### Density and volume per atom computed for crystals of space group Pmmn

Calculated density and volume per atom of 9 crystals of space group Pmmn (PBE, the unnamed code). The mean atomic mass requires no calculation, only the formula.

```
crystal	mean atomic mass (u)	density (g/cm³)	volume per atom (Å³)
Hf	178	13.13	22.58
InCuO	65	7.19	14.97
ZrPb2O5	73	7.01	17.35
As	75	5.97	20.84
Sr2Br	85	3.33	42.40
SiB2	17	3.13	8.78
Al2O5	19	2.78	11.42
B	11	1.97	9.11
AlCl	31	1.84	28.20
```

The density is highest for Hf (13.13 g/cm³) and lowest for AlCl (1.84 g/cm³). Density and mean atomic mass tend to rise together. InCuO is an exception: its density is higher than that of Sr2Br (7.19 g/cm³ against 3.33 g/cm³), yet its mean atomic mass is lower (65 u against 85 u). More room per atom makes Sr2Br less dense than InCuO, although its atoms are heavier. The volumes per atom are 42.40 Å³ and 14.97 Å³.